Calculated gap between filled and empty levels, maximum atomic spin moment and change in volume per atom of point defects in crystals that contain titanium

r2SCAN calculations in VASP 6.6.1 give the gap between filled and empty levels, maximum atomic spin moment and change in volume per atom of the 7 point defects in crystals that contain titanium listed here.

\begin{tabular}{lrrrrr}
\hline
crystal & crystal structure & defect & gap between filled and empty levels (eV) & max. spin moment of an atom (μB) & change in volume (\%) \\
\hline
Sr3HfTi2O9 & P-3m1 & Bi-doped, cell of 30 atoms & 0.18 & 0.2 & 5.59 \\
HfTi2Si3C6 & P31m & 16.7\% B & 0.04 & 0.3 & 2.55 \\
TiSiC2 & P3m1 & P-doped, cell of 48 atoms & 0.37 & 0.2 & 2.16 \\
Zr2HfTiO8 & Cmmm & N-doped, cell of 24 atoms & 1.25 & 0.5 & 0.92 \\
Sr2ZrTiO6 & I4/m & N-doped, cell of 30 atoms & 0.00 & 0.5 & 0.71 \\
BaSrTi2O6 & P4mm & 8.33\% N & 0.00 & 0.5 & 0.56 \\
SrTiO3 & I4/mcm & Rh-doped, cell of 40 atoms & 0.05 & 0.6 & 0.05 \\
\hline
\end{tabular}

Change in volume per atom and maximum atomic spin moment tend to move in opposite directions, a larger change in volume per atom mostly paired with a smaller maximum atomic spin moment. One exception is HfTi2Si3C6 with 16.7% B. Its change in volume per atom is larger than that of P-doped TiSiC2, 2.55 % against 2.16 %, but its maximum atomic spin moment is larger, 0.3 μB against 0.2 μB. For the 3 crystals that contain hafnium, the mean change in volume per atom is 3.02 %. For the rest it is 0.87 %.